# Elastic constant C33 and elastic constant C13 in a set of crystals of space group R32

Using MACE 0.3.16 with MACE-MPA-0, we calculated the elastic constant C33 and elastic constant C13 for 17 crystals of space group R32. The table shows what came out. The column with the mean atomic mass needs no calculation, since the formula fixes it.

```
crystal    mean atomic mass (u)  C33 (GPa)  C13 (GPa)
ZnIn5                     106.6      43.18       31.3
GaInTe3                   113.5      48.72       25.8
GaInSe3                    84.3      83.96       36.5
GaInS3                     56.1     124.41       49.6
AlInS3                     47.6     133.89       52.6
CrSbO3                     44.4     140.73      115.0
YTlO3                      68.3     142.65       93.2
LaCo2BO6                   36.4     142.70       83.8
AlGaS3                     38.6     156.61       53.0
PbGeO3                     65.6     191.33       90.8
Ta3Nb3Pb2                 154.5     219.93      121.8
InFeO3                     43.7     251.47      108.1
GaInO3                     46.5     254.13      109.0
YAl2BO6                    25.0     284.48       54.3
Ta3Nb3Si2                 109.7     358.85      158.3
Hf3CN                     112.3     400.73      135.1
IrRu5                     116.3     667.75      212.4
```

Of the crystals in the table, IrRu5 has the highest elastic constant C33, at 667.75 GPa, and ZnIn5 has the lowest elastic constant C33, at 43.18 GPa. As a rule of thumb for this table, the elastic constant C13 is higher in crystals whose elastic constant C33 is higher. The tendency does not hold everywhere. Compare YAl2BO6 and CrSbO3: the elastic constant C33 is 284.48 GPa for YAl2BO6 and 140.73 GPa for CrSbO3, while the elastic constant C13 is 54.3 GPa for YAl2BO6 and 115.0 GPa for CrSbO3, so the elastic constant C13 of YAl2BO6 is lower. Taking only the 7 crystals that contain indium, we get a mean elastic constant C33 of 134.25 GPa. The other crystals give 270.58 GPa.